**Table of minimum direct gaps for crystals of space group P3m1 that contain phosphorus**

For 9 crystals of space group P3m1 that contain phosphorus, the minimum direct gaps were calculated with PBE using FLEUR MaX-R8.1 and are given below. The crystal structures were relaxed beforehand with PBEsol. The mean atomic mass is not a calculated result but follows directly from the formula.

```
crystal    mean atomic mass (u)  minimum direct gap (eV)
In3AsP2                    80.2                      0.2
Al3AsP2                    36.3                      2.4
MgZn2AsP                   52.2                      0.9
Al2AsP                     40.0                      1.9
Al2GaP3                    36.1                      2.1
Ga3AsP2                    57.7                      1.2
Ga4As3P                    66.8                      0.7
Al4Sb2AsP                  57.2                      0.3
In2AsP                     83.9                      0.1
```

In this set, In2AsP has the smallest minimum direct gap, 0.1 eV, and Al3AsP2 the largest, 2.4 eV. In general, the minimum direct gap is smaller where the mean atomic mass is higher. Al3AsP2 and Al2GaP3 run against this tendency. The mean atomic mass is 36.3 u for Al3AsP2 and 36.1 u for Al2GaP3, but the minimum direct gap of Al3AsP2, 2.4 eV, is larger than that of Al2GaP3, 2.1 eV.